This table contains 8 crystals that contain sodium. For each, the shear modulus, band gap and effective electron mass were calculated with PBEsol in VASP 6.6.1.

| crystal | structure | shear modulus (GPa) | band gap (eV) | electron mass (mₑ) |
|---|---|---|---|---|
| Na2SnTeO6 | R-3 | 71 | 1.27 | 0.54 |
| NaBiO3 | R3c | 57 | 0.54 | 0.66 |
| Na2MoSnO6 | R-3 | 48 | 2.33 | 0.78 |
| NaTl2RhF6 | Fm-3m | 21 | 1.68 | 0.84 |
| Na4Br3Cl | Pm-3m | 13 | 4.27 | 0.33 |
| Na2LiSb | P6_3mc | 7 | 0.72 | 0.09 |
| CsNaH2 | R-3m | 7 | 1.98 | 0.49 |
| CsNa3I4 | Pm-3m | 6 | 2.90 | 0.30 |

In most cases, a larger effective electron mass goes with a higher shear modulus. NaTl2RhF6 and Na2SnTeO6 depart from this tendency. The effective electron mass of NaTl2RhF6 is larger (0.84 mₑ against 0.54 mₑ), but its shear modulus is lower (21 GPa against 71 GPa). Na2SnTeO6 shows the highest shear modulus in the table, 71 GPa. The lowest shear modulus, 6 GPa, belongs to CsNa3I4.

Measured band gaps are usually larger than those from PBEsol.